## Computed values of substitution energy and distance to the site's neighbours for germanium-doped crystals that contain silicon

Listed in the table are the substitution energy and distance to the site's neighbours of 17 germanium-doped crystals that contain silicon, computed with PET-OMat-S using the UPET code.

```
crystal     crystal structure                      defect  substitution energy (eV)  mean distance to neighbours (Å)
Zr2Si                  I4/mcm  Ge-doped, cell of 24 atoms                       0.2                             2.82
AlMo6Si                  Pm-3  Ge-doped, cell of 32 atoms                       0.6                             2.78
ZrPt3Si4                   Pm  Ge-doped, cell of 32 atoms                       0.2                             2.76
TiPt3Si4                   Pm  Ge-doped, cell of 32 atoms                       0.3                             2.68
ZrTi3Si8                 Amm2  Ge-doped, cell of 36 atoms                       0.3                             2.65
Sc4Ir7Si6               Im-3m  Ge-doped, cell of 34 atoms                       0.5                             2.58
CoSi                    P2_13  Ge-doped, cell of 32 atoms                       1.0                             2.58
Pt2Si                  I4/mmm  Ge-doped, cell of 24 atoms                       1.0                             2.55
CdSiAs2                 I-42d  Ge-doped, cell of 32 atoms                       0.8                             2.49
FeCo2Si               Heusler  Ge-doped, cell of 32 atoms                       0.8                             2.48
LuRu2Si2               I4/mmm  Ge-doped, cell of 25 atoms                       0.7                             2.44
La2FeCoSi2              P-4m2  Ge-doped, cell of 24 atoms                       0.3                             2.41
CoSi2                fluorite  Ge-doped, cell of 24 atoms                       0.6                             2.36
SiS2                    I-42d  Ge-doped, cell of 48 atoms                       0.9                             2.25
Si3N4                   Fd-3m  Ge-doped, cell of 28 atoms                       2.1                             1.87
Si2N2O                 Cmc2_1  Ge-doped, cell of 30 atoms                       2.8                             1.82
SiO2                      I-4  Ge-doped, cell of 36 atoms                       3.7                             1.75
```

The substitution energy runs against the distance to the site's neighbours here. In most pairs of crystals, the one with the larger distance to the site's neighbours has the lower substitution energy. Look at Ge-doped CoSi and Ge-doped CoSi2 to see that the rule is not strict: Ge-doped CoSi has a larger distance to the site's neighbours (2.58 Å against 2.36 Å), but a higher substitution energy (1.0 eV against 0.6 eV). We see a further exception when Ge-doped Pt2Si is compared with Ge-doped La2FeCoSi2. Here Ge-doped Pt2Si has the larger distance to the site's neighbours, 2.55 Å against 2.41 Å for Ge-doped La2FeCoSi2. Its substitution energy, however, is higher: 1.0 eV for Ge-doped Pt2Si and 0.3 eV for Ge-doped La2FeCoSi2. It helps to split the table in two. Of the crystals, 3 contain zirconium, and their mean substitution energy is 0.2 eV, whereas the other crystals have a mean of 1.1 eV. Two conventions apply to the defects: they are neutral, and their energies are for atoms exchanged with the pure elements.